# Calculated ionisation energy, electron affinity, mean nearest-neighbour distance and band gap for single layers

What follows is a table of 15 single layers. The ionisation energy, electron affinity, mean nearest-neighbour distance and band gap in it were calculated at the r2SCAN level with the unnamed code.

| crystal | ionisation energy (eV) | electron affinity (eV) | mean nearest-neighbour distance (Å) | band gap (eV) |
|---|---|---|---|---|
| GaCl3 | 8.33 | 3.781 | 2.373 | 4.5 |
| MgZnCl4 | 8.30 | 2.969 | 2.474 | 5.3 |
| RbNbCl6 | 8.00 | 5.502 | 2.506 | 2.5 |
| Zr3TiS8 | 6.66 | 5.603 | 2.500 | 1.1 |
| ZnI2 | 6.35 | 3.042 | 2.631 | 3.3 |
| InSe | 6.22 | 4.265 | 2.651 | 2.0 |
| IrBr3 | 6.05 | 3.918 | 2.498 | 2.1 |
| GaSe | 6.04 | 3.572 | 2.451 | 2.5 |
| ThTe2I2 | 5.73 | 3.955 | 3.005 | 1.8 |
| TiS3 | 5.57 | 5.039 | 2.245 | 0.5 |
| MoSe2 | 5.57 | 4.044 | 2.531 | 1.5 |
| Sc3AsTe5Se | 5.35 | 4.756 | 2.752 | 0.6 |
| MoTeSe | 5.20 | 3.891 | 2.610 | 1.3 |
| GeS | 4.79 | 3.194 | 2.335 | 1.6 |
| GePbS2 | 4.62 | 2.934 | 2.492 | 1.7 |

In this set, MgZnCl4 has the largest band gap, 5.3 eV, and TiS3 the smallest, 0.5 eV. As a rough rule, crystals with a higher ionisation energy here also tend to have a larger band gap, though not in every case.

Zr3TiS8 and ThTe2I2 go against the trend. The ionisation energy is higher for Zr3TiS8 (6.66 eV versus 5.73 eV), but the band gap of Zr3TiS8 (1.1 eV) is smaller than that of ThTe2I2 (1.8 eV). Among the 3 crystals that contain chlorine, the mean band gap is 4.1 eV. The remaining crystals give 1.7 eV.